**Table of mean nearest-neighbour distance, surface energy and work function: films that contain zirconium**

Unnamed-code calculations with PBEsol gave the mean nearest-neighbour distance, surface energy and work function of the 8 films that contain zirconium set out in the table.

| crystal | crystal structure | film | mean nearest-neighbour distance (Å) | surface energy (J/m²) | work function (eV) |
|---|---|---|---|---|---|
| ZrCoBC(100) | P4/nmm | 10.1 Å | 1.82 | 3.156 | 4.428 |
| ZrTi2NbN4(11-20) | R3m | 6.1 Å | 2.03 | 2.764 | 3.206 |
| ZrTaC2(010) | C2/m | 8.0 Å | 2.17 | 3.523 | 3.666 |
| Zr2HfN3(010) | Immm | 4.5 Å | 2.22 | 1.679 | 2.672 |
| Zr2AlC(10-10) | P6_3/mmc | 5.7 Å | 2.35 | 2.272 | 4.130 |
| ZrRuAs(10-10) | P-62m | 17.0 Å | 2.57 | 2.311 | 3.725 |
| Zr6GeBi2(10-10) | P-62m | 19.8 Å | 2.83 | 1.407 | 3.804 |
| Zr2Sb(100) | I4/mmm | 8.2 Å | 2.91 | 1.663 | 3.767 |

Of the crystals listed, ZrCoBC(100) has the largest work function, at 4.428 eV, whilst Zr2HfN3(010) has the smallest, at 2.672 eV. No obvious pattern links the work function of these crystals to their mean nearest-neighbour distance.